**Elemental crystals: density of states near the Fermi level, mean nearest-neighbour distance and density**

Recorded below are the density of states near the Fermi level, mean nearest-neighbour distance and density of 16 elemental crystals. Every value was calculated with r2SCAN using the unnamed code.

| crystal | structure | DOS within 0.2 eV of the Fermi level (states/eV per atom) | mean nearest-neighbour distance (Å) | density (g/cm³) |
|---|---|---|---|---|
| In | Cmcm | 0.45 | 3.3026 | 7.2 |
| In | hcp | 0.46 | 3.2932 | 7.2 |
| In | I4/mmm | 0.40 | 3.2142 | 7.3 |
| Sn | I4_1/amd | 0.44 | 3.0342 | 7.1 |
| Nb | fcc | 1.35 | 2.9786 | 8.3 |
| Ti | hcp | 0.93 | 2.8721 | 4.6 |
| Ta | bcc | 1.28 | 2.8618 | 16.7 |
| Sn | diamond | 0.03 | 2.8433 | 5.6 |
| Nb | Cccm | 1.01 | 2.8317 | 8.3 |
| Pd | fcc | 2.15 | 2.7637 | 11.8 |
| Pt | R-3m | 1.68 | 2.7477 | 21.1 |
| Nb | Fddd | 1.06 | 2.7402 | 8.4 |
| W | Cccm | 0.92 | 2.6915 | 18.7 |
| Mo | Cccm | 1.03 | 2.6707 | 9.9 |
| Ir | P4_2/mnm | 1.04 | 2.6549 | 22.1 |
| Co | fcc | 0.64 | 2.4849 | 9.0 |

On the whole, the density is lower where the mean nearest-neighbour distance is larger. Pt and Co do not fit the pattern. With 2.7477 Å, Pt has a larger mean nearest-neighbour distance than Co with 2.4849 Å, yet the density of Pt (21.1 g/cm³) is higher than that of Co (9.0 g/cm³).

The same holds for In (I4/mmm) relative to Sn (diamond). Its mean nearest-neighbour distance is larger (3.2142 Å against 2.8433 Å), while its density is higher (7.3 g/cm³ against 5.6 g/cm³). Similar values of mean nearest-neighbour distance need not imply similar values of density: Ta and Nb (Cccm) have 2.8618 Å and 2.8317 Å, but 16.7 g/cm³ and 8.3 g/cm³. In (Cmcm) shows the largest mean nearest-neighbour distance in the table (3.3026 Å), Co the smallest (2.4849 Å).